### Calculated gap between filled and empty levels and defect formation energy of selenium vacancies

This table lists the gap between filled and empty levels and defect formation energy of 8 selenium vacancies, which I calculated with r2SCAN in GPAW.

\begin{tabular}{lrrrr}
\hline
crystal & crystal structure & defect & gap between filled and empty levels (eV) & defect formation energy (eV) \\
\hline
Cd2TeSe & P-4m2 & Se vacancy, cell of 31 atoms & 1.350 & 3.0 \\
NaGaSe2 & I4/mcm & Se vacancy, cell of 31 atoms & 1.619 & 2.8 \\
ZnCd3Se4 & P-43m & Se vacancy, cell of 31 atoms & 1.815 & 2.9 \\
MgZnSe2 & P3m1 & Se vacancy (site 4 of 6), cell of 35 atoms & 1.730 & 4.3 \\
Zn3SeS2 & P3m1 & Se vacancy (site 1 of 2), cell of 35 atoms & 1.973 & 3.6 \\
MgCd4Te2Se3 & Cm & Se vacancy (next to 4 Cd), cell of 29 atoms & 1.693 & 3.1 \\
Pb3TeSe2 & P2/m & Se vacancy (site 3 of 3), cell of 23 atoms & 0.000 & 2.5 \\
MgPbTeSe & R3m & Se vacancy, cell of 27 atoms & 0.964 & 2.9 \\
\hline
\end{tabular}

I see a tendency for crystals with a higher defect formation energy to have a larger gap between filled and empty levels too, with some exceptions. Against this tendency, the gap between filled and empty levels of the Se vacancy in MgCd4Te2Se3 (1.693 eV) is smaller than that of the Se vacancy in ZnCd3Se4 (1.815 eV), although the Se vacancy in MgCd4Te2Se3 has a higher defect formation energy (3.1 eV against 2.9 eV). The gap between filled and empty levels ranges from 0.000 eV for the Se vacancy in Pb3TeSe2 up to 1.973 eV for the Se vacancy in Zn3SeS2. I split the table into the 4 crystals that contain tellurium and the others. The mean gap between filled and empty levels is 1.002 eV for the first group and 1.784 eV for the second.

The defects are neutral, and their energies are for atoms exchanged with the pure elements.